### Density, effective electron mass and mean nearest-neighbour distance of crystals that contain selenium, calculated values

I computed the density, effective electron mass and mean nearest-neighbour distance for 13 crystals that contain selenium with r2SCAN+D3(BJ), using GPAW, and collect the results in the following table.

```
crystal             density (g/cm³)  electron mass (mₑ)  mean nearest-neighbour distance (Å)
PtSnSe2S2 (P2/m)              6.604                0.56                                2.468
HgSnSe2 (R3m)                 6.591                0.31                                2.676
Hf3SeS5 (R3)                  6.283                0.60                                2.553
Ga2HgSe4 (I-4)                6.062                0.14                                2.454
MoSeS (P6_3mc)                6.017                0.60                                2.444
In2TeSe (R3m)                 5.606                0.10                                2.735
GaIn3Te2Se2 (P3m1)            5.510                0.11                                2.678
GaInTeSe (R3m)                5.443                0.12                                2.619
Sn4TeSe4S3 (P3m1)             5.414                0.39                                2.657
GaInSe2 (P3m1)                5.302                0.13                                2.552
In4Se3S (P-3m1)               5.284                0.14                                2.610
Sn2SeS3 (P3m1)                4.822                0.37                                2.596
As2SeS2 (I4_1md)              3.395                1.77                                2.309
```

In this table As2SeS2 has the largest effective electron mass, 1.77 mₑ, and In2TeSe the smallest, 0.10 mₑ. The mean nearest-neighbour distance and the effective electron mass tend to move in opposite directions: where the mean nearest-neighbour distance is larger, the effective electron mass is mostly smaller. One counterexample is Sn4TeSe4S3 compared with GaInSe2. Its mean nearest-neighbour distance is larger (2.657 Å versus 2.552 Å), while its effective electron mass is larger (0.39 mₑ versus 0.13 mₑ). Averaged over the 7 crystals that contain sulfur, the effective electron mass is 0.63 mₑ. The remaining crystals average 0.15 mₑ.